For 15 point defects in crystals that contain oxygen, the maximum atomic spin moment and maximum gap near the Fermi level were calculated with HSE06, using the unnamed plane-wave code, and are given below. The calculations used structures previously relaxed with PBEsol.

```
crystal	crystal structure	defect	max. spin moment of an atom (μB)	max. gap near the Fermi level (eV)
Sc2Si2O7	C2/m	Sc vacancy, cell of 32 atoms	0.52	4.928
TiSiO4	C2	Nb-doped, cell of 36 atoms	0.33	4.267
ZrO2	P4_2/nmc	Zn-doped, cell of 24 atoms	0.29	4.589
NbAlO4	Pnc2	Zn-doped, cell of 24 atoms	0.42	3.269
Cu2O	P4_2/nnm	Mn-doped, −1.5% biaxial strain in the (001) plane, cell of 24 atoms	3.47	0.936
Lu2NbVO8	I-4	Zr-doped, cell of 24 atoms	0.71	2.188
SiGeO4	C2	Bi-doped, cell of 36 atoms	0.20	3.108
GeO2	rutile	25% Fe	1.76	1.806
TiSi2O6	C222	16.7% N	0.53	2.166
AlGaO3	R-3	Ga vacancy, cell of 39 atoms	0.61	4.372
Gd2O3	Ia-3	Y-doped, cell of 40 atoms	6.87	5.093
LuScSi2O7	C2	Cl-doped, cell of 33 atoms	0.19	4.596
Ca3SiO5	R3m	N-doped, cell of 27 atoms	0.55	4.218
LaAlO3	R-3c	Pb-doped, cell of 40 atoms	0.20	4.472
WMoO6	P4mm	Nb-doped, cell of 32 atoms	0.10	0.889
```

The largest maximum gap near the Fermi level in the table, 5.093 eV, was found for Y-doped Gd2O3. The smallest, 0.889 eV, was found for Nb-doped WMoO6. The maximum atomic spin moments did not follow the maximum gaps near the Fermi level in any clear way.